# Band gap and effective electron mass of crystals of space group R3m that contain oxygen

Calculated values of the band gap and effective electron mass follow for 8 crystals of space group R3m that contain oxygen. The method is PBEsol, and the program is GPAW. The geometries come from an earlier relaxation with PBE.

| crystal | band gap (eV) | electron mass (mₑ) |
|---|---|---|
| AlInO3 | 1.9 | 0.250 |
| Zr3Sn2Pb5O15 | 2.4 | 0.626 |
| Mg2HfTiO6 | 2.0 | 0.414 |
| MgHfTiPbO6 | 2.7 | 1.097 |
| CsLiNb2O6 | 2.9 | 1.428 |
| BaSnO2 | 1.7 | 1.143 |
| ScAlO3 | 3.9 | 1.536 |
| HfTiPb2O6 | 2.6 | 1.283 |

In most cases, a crystal whose band gap is larger also has a larger effective electron mass. Compare Zr3Sn2Pb5O15 with BaSnO2: the band gap is 2.4 eV and 1.7 eV, so Zr3Sn2Pb5O15 has the larger band gap. The effective electron mass of Zr3Sn2Pb5O15 (0.626 mₑ) is nevertheless smaller than that of BaSnO2 (1.143 mₑ). In the table, ScAlO3 has the largest band gap, at 3.9 eV, and BaSnO2 has the smallest band gap, at 1.7 eV.

As a rule, PBEsol underestimates band gaps relative to measurement.